### Mean nearest-neighbour distances for a set of crystals of space group P3m1

The following 11 crystals of space group P3m1 are listed with their mean nearest-neighbour distances, as calculated with PBE in the program CP2K. The mean atomic mass in the table is not a result of the calculations but follows directly from the chemical formula.

```json
[
  {"crystal": "PtTeSe", "mean nearest-neighbour distance (Å)": 2.639, "mean atomic mass (u)": 133.9},
  {"crystal": "CuPt", "mean nearest-neighbour distance (Å)": 2.627, "mean atomic mass (u)": 129.3},
  {"crystal": "AlTlSbP", "mean nearest-neighbour distance (Å)": 2.606, "mean atomic mass (u)": 96.0},
  {"crystal": "TaGaC2", "mean nearest-neighbour distance (Å)": 2.029, "mean atomic mass (u)": 68.7},
  {"crystal": "CaZn2SbP", "mean nearest-neighbour distance (Å)": 2.646, "mean atomic mass (u)": 64.7},
  {"crystal": "Si5Sn3", "mean nearest-neighbour distance (Å)": 2.502, "mean atomic mass (u)": 62.1},
  {"crystal": "Al3SbAs2", "mean nearest-neighbour distance (Å)": 2.515, "mean atomic mass (u)": 58.8},
  {"crystal": "AlGaSbN", "mean nearest-neighbour distance (Å)": 2.127, "mean atomic mass (u)": 58.1},
  {"crystal": "KTiTlF6", "mean nearest-neighbour distance (Å)": 2.139, "mean atomic mass (u)": 45.0},
  {"crystal": "ZnGeO2", "mean nearest-neighbour distance (Å)": 2.013, "mean atomic mass (u)": 42.5},
  {"crystal": "YAl2N3", "mean nearest-neighbour distance (Å)": 1.961, "mean atomic mass (u)": 30.8}
]
```

As a rule, the crystals with the larger mean nearest-neighbour distance are also those whose mean atomic mass is higher. Al3SbAs2 and TaGaC2 go against this tendency. The mean nearest-neighbour distance of Al3SbAs2 is larger (2.515 Å against 2.029 Å), while its mean atomic mass is lower: 58.8 u against 68.7 u. Likewise, the mean atomic mass of CaZn2SbP is lower than that of CuPt (64.7 u and 129.3 u), even though CaZn2SbP has a larger mean nearest-neighbour distance (2.646 Å and 2.627 Å). With 2.639 Å and 2.646 Å, PtTeSe and CaZn2SbP are nearly matched in mean nearest-neighbour distance. In mean atomic mass, however, they differ clearly: 133.9 u for PtTeSe and 64.7 u for CaZn2SbP. Among these crystals, the mean nearest-neighbour distance is largest for CaZn2SbP and smallest for YAl2N3, at 2.646 Å and 1.961 Å respectively.